Calculated electron affinity and minimum direct gap of films with (11-20) faces

For 10 films with (11-20) faces, GPAW calculations at the HSE06@PBE level give the electron affinity and minimum direct gap shown below. The geometries come from an earlier relaxation with r2SCAN.

| crystal | crystal structure | film | electron affinity (eV) | minimum direct gap (eV) |
|---|---|---|---|---|
| KYS2(11-20) | R-3m | 8.1 Å | 1.7 | 3.7 |
| Ca3SeS2(11-20) | P-6m2 | 8.0 Å | 2.1 | 3.2 |
| Al2CO(11-20) | P-6m2 | 8.6 Å | 2.4 | 3.6 |
| Zn2TeS(11-20) | R3m | 4.0 Å | 2.8 | 3.6 |
| MgCdTe2(11-20) | P3m1 | 4.6 Å | 3.0 | 3.3 |
| YTeCl(11-20) | P6_3mc | 4.2 Å | 3.2 | 2.9 |
| AlInSbP(11-20) | R3m | 4.3 Å | 3.4 | 2.4 |
| ZnPbS2(11-20) | R3m | 5.8 Å | 3.4 | 2.8 |
| MgCdSe2(11-20) | R3m | 10.8 Å | 3.8 | 2.7 |
| MgCdS2(11-20) | R-3m | 15.2 Å | 4.0 | 1.8 |

- The largest minimum direct gap belongs to KYS2(11-20) (3.7 eV), the smallest to MgCdS2(11-20) (1.8 eV).
- A larger electron affinity tends to go with a smaller minimum direct gap.
- Zn2TeS(11-20) and Ca3SeS2(11-20) break the pattern. The electron affinity of Zn2TeS(11-20) is larger (2.8 eV against 2.1 eV), but its minimum direct gap is larger (3.6 eV against 3.2 eV).